# Transverse speed of sound, Poisson's ratio, longitudinal speed of sound and shear modulus for a set of crystals that contain germanium

For this report I calculated the transverse speed of sound, Poisson's ratio, longitudinal speed of sound and shear modulus of 13 crystals that contain germanium, using PBEsol in the unnamed plane-wave code, and the results are gathered in the table below.

```
crystal       structure  transverse speed of sound (km/s)  Poisson's ratio  longitudinal speed of sound (km/s)  shear modulus (GPa)
GeSn2Se4           C2/m                              1.66             0.35                                 3.4                   16
Cu2GeSe3             Cm                              1.74             0.38                                 4.0                   17
BeCu2GeTe3Se         P1                              2.26             0.29                                 4.2                   30
SrAl2Ge2O8          P-3                              3.10             0.33                                 6.1                   35
Li3CoNi5Ge3        Imm2                              2.31             0.38                                 5.3                   40
NiPtGe           P4/nmm                              1.76             0.41                                 4.4                   42
ZrTiGe2           P-6m2                              2.71             0.32                                 5.3                   50
GeSe          rock salt                              2.91             0.20                                 4.8                   50
IrWGe2          Heusler                              2.15             0.36                                 4.6                   69
Pt2SiGe            P4mm                              2.26             0.33                                 4.5                   69
NiIrGe2          Pmc2_1                              2.55             0.31                                 4.9                   75
TiTaSi3Ge            C2                              4.12             0.20                                 6.7                  125
GeO2               Pbcn                              4.61             0.27                                 8.2                  133
```

- The data suggest that the longitudinal speed of sound tends to increase with the shear modulus, even if not every crystal follows this.
- One exception concerns Pt2SiGe and SrAl2Ge2O8. The shear modulus is higher for Pt2SiGe (69 GPa) than for SrAl2Ge2O8 (35 GPa), while the longitudinal speed of sound of Pt2SiGe, at 4.5 km/s, is lower than that of SrAl2Ge2O8, at 6.1 km/s.
- The mean shear modulus is 28 GPa for the 4 crystals that contain selenium and 71 GPa for all the others.

The calculations say nothing about whether all these crystals can be made, and a number of them exist only on paper.